The table lists band gap, mean nearest-neighbour distance and shear modulus for 8 crystals that contain selenium, calculated with PBE+D3 in CP2K. The mean atomic mass in the table comes from the formula of each crystal rather than from the calculations.

| crystal | band gap (eV) | mean nearest-neighbour distance (Å) | shear modulus (GPa) | mean atomic mass (u) |
|---|---|---|---|---|
| BaSeS (Cc) | 1.0 | 2.5953 | 13 | 83 |
| Hg3SeS2 (C2) | 0.8 | 2.4436 | 13 | 124 |
| Cd4Se3S (P-43m) | 0.7 | 2.5954 | 14 | 90 |
| Cd4SeS3 (P-43m) | 0.9 | 2.5624 | 15 | 78 |
| LiGaSeS (Cm) | 0.2 | 2.3066 | 18 | 47 |
| Ga2SeS (P-6m2) | 0.9 | 2.4188 | 23 | 63 |
| Mg3ZnSe4 (Pm-3m) | 0.0 | 2.7359 | 46 | 57 |
| Mg3ZnSe2S2 (P4/mmm) | 0.0 | 2.6632 | 51 | 45 |

As a rule, though not without exceptions, the mean atomic mass is lower for crystals whose shear modulus is higher. The tendency does not hold for Cd4Se3S and BaSeS. Although the shear modulus of Cd4Se3S is higher (14 GPa compared with 13 GPa), its mean atomic mass of 90 u is higher than the 83 u of BaSeS.